Calculations with PBEsol in VASP 6.6.1 give the volume per atom and formation energy shown here. The set holds 11 crystals that contain niobium. Mean atomic mass needs no calculation. The formula alone gives it.

```
crystal                 mean atomic mass (u)  volume per atom (Å³)  formation energy (eV/atom)
ScNbAlGaSb2 (Cm)                          80                 19.34                      -0.343
NbVSi2 (Immm)                             50                 14.09                      -0.371
NbGe2 (P6_222)                            79                 15.86                      -0.444
ScNbSi2 (Amm2)                            49                 16.27                      -0.460
Ti2NbVSi4 (Pmmm)                          44                 14.15                      -0.498
TaNbV2S8 (Immm)                           53                 18.30                      -0.886
Nb2V2CN3 (Cmmm)                           43                  9.73                      -1.024
Ta3Nb3C2N4 (Pmm2)                         75                 10.84                      -1.024
TiNb3N4 (Pm-3m)                           48                 10.23                      -1.400
Sr4TaNbAl2O12 (I4/mmm)                    44                 11.98                      -3.118
BaCaZrNbO6 (Amm2)                         46                 13.70                      -3.136
```

Look at volume per atom and formation energy side by side. A larger volume per atom usually comes with a higher formation energy. TaNbV2S8 goes against this. Its volume per atom is larger than that of NbVSi2, 18.30 Å³ against 14.09 Å³. Yet its formation energy is lower: -0.886 eV/atom against -0.371 eV/atom. Formation energy spans from -3.136 eV/atom for BaCaZrNbO6 to -0.343 eV/atom for ScNbAlGaSb2. So ScNbAlGaSb2 has the highest formation energy and BaCaZrNbO6 the lowest formation energy. A caution: some of these crystals exist only on paper. Calculations of this kind do not show which ones can be made.